## Formation energy and effective hole mass across crystals of four elements

Below are formation energy and effective hole mass of 10 crystals of four elements. The values come from r2SCAN+rVV10 calculations run in VASP 6.6.1.

```
crystal,structure,formation energy (eV/atom),hole mass (mₑ)
HfTi2GeO8,Pmm2,-3.0105,2.018
WMo3Se3S5,Pm,-0.9135,0.823
GeSnTeSe,Pmc2_1,-0.2374,0.300
In8TeSe6S,P3m1,-0.6236,0.342
AlGaAu2S4,I-4,-0.6157,0.460
Li2MgSnS4,Pc,-1.2705,0.815
ScGeSbS4,R3m,-0.9469,0.651
GeSb2Te3Se,Pm,-0.1260,0.140
CoMoTeO6,P2_12_12,-1.6556,5.803
ZnPb3Se2S2,Cm,-0.5820,0.625
```

As a rule, the effective hole mass is smaller in crystals whose formation energy is higher. ZnPb3Se2S2 and In8TeSe6S go against this tendency. ZnPb3Se2S2 has the higher formation energy (-0.5820 eV/atom against -0.6236 eV/atom), yet its effective hole mass is larger: 0.625 mₑ against 0.342 mₑ. Averaged over the 5 crystals that contain selenium, formation energy is -0.4965 eV/atom. Over the remaining crystals it is -1.4998 eV/atom.